Summary of Fermi velocity and density of states near the Fermi level in crystals of space group I4/mmm

Using the unnamed code with HSE06, we computed Fermi velocity and density of states near the Fermi level for 12 crystals of space group I4/mmm. The values follow.

| crystal | mean Fermi velocity (×10⁵ m/s) | DOS within 0.2 eV of the Fermi level (states/eV per atom) |
|---|---|---|
| Ag3Au | 14.875 | 0.2 |
| Nb2W | 5.665 | 0.9 |
| InCuPd2 | 12.442 | 0.2 |
| PtRh3 | 5.507 | 1.0 |
| Pt2Si | 12.600 | 0.2 |
| V2Al | 4.566 | 0.5 |
| Zr3Sn | 4.283 | 0.7 |
| AlCu2 | 13.505 | 0.2 |
| LaO2 | 6.743 | 0.3 |
| AgAu3 | 14.787 | 0.2 |
| CoGe2 | 7.202 | 0.4 |
| Cu3Ag | 13.803 | 0.2 |

Crystals whose density of states near the Fermi level is higher tend to have a lower Fermi velocity. This does not hold for Nb2W and V2Al. Although Nb2W has the higher density of states near the Fermi level (0.9 states/eV per atom against 0.5 states/eV per atom), its Fermi velocity of 5.665 ×10⁵ m/s is higher than the 4.566 ×10⁵ m/s of V2Al. With 14.875 ×10⁵ m/s, Ag3Au tops the table in Fermi velocity. At the bottom is Zr3Sn, with 4.283 ×10⁵ m/s.